Calculations were carried out with GPAW 26.7.0 at the PBE+D3(BJ) level for 10 crystals of four elements. The volume per atom, minimum direct gap and density obtained are listed below.

```
crystal	structure	volume per atom (Å³)	minimum direct gap (eV)	density (g/cm³)
Al4Sb2AsP	Cm	25.1	0.50	3.8
Al2Ga5InTe8	P3m1	30.6	0.64	5.2
AuAsP2Se7	C2	26.3	0.72	5.1
Zr2PtSnS8	C2/m	21.0	0.90	5.0
Li2NbPS6	R3	19.5	0.90	2.8
ScCuI2F2	P4mm	21.4	0.92	5.2
Zr2HfTiS8	Amm2	22.0	1.12	4.2
ZrSn2Se2S4	P3m1	23.1	1.13	4.9
ZrSnN2Cl2	C2/m	17.4	1.63	4.9
ZnCdP2S6	C2	20.4	2.41	3.5
```

- A larger volume per atom is, in most cases, accompanied by a smaller minimum direct gap.
- A departure from this tendency is seen for ZrSn2Se2S4 and Li2NbPS6. Although the volume per atom of ZrSn2Se2S4 (23.1 Å³) is larger than that of Li2NbPS6 (19.5 Å³), its minimum direct gap is larger, at 1.13 eV against 0.90 eV.
- For Zr2HfTiS8 relative to Zr2PtSnS8, too, the tendency is not observed. With 22.0 Å³ against 21.0 Å³, the volume per atom of Zr2HfTiS8 is larger, whereas its minimum direct gap of 1.12 eV is larger than the value of 0.90 eV found for Zr2PtSnS8.
- The largest minimum direct gap in the table is found for ZnCdP2S6 (2.41 eV), and the smallest for Al4Sb2AsP (0.50 eV).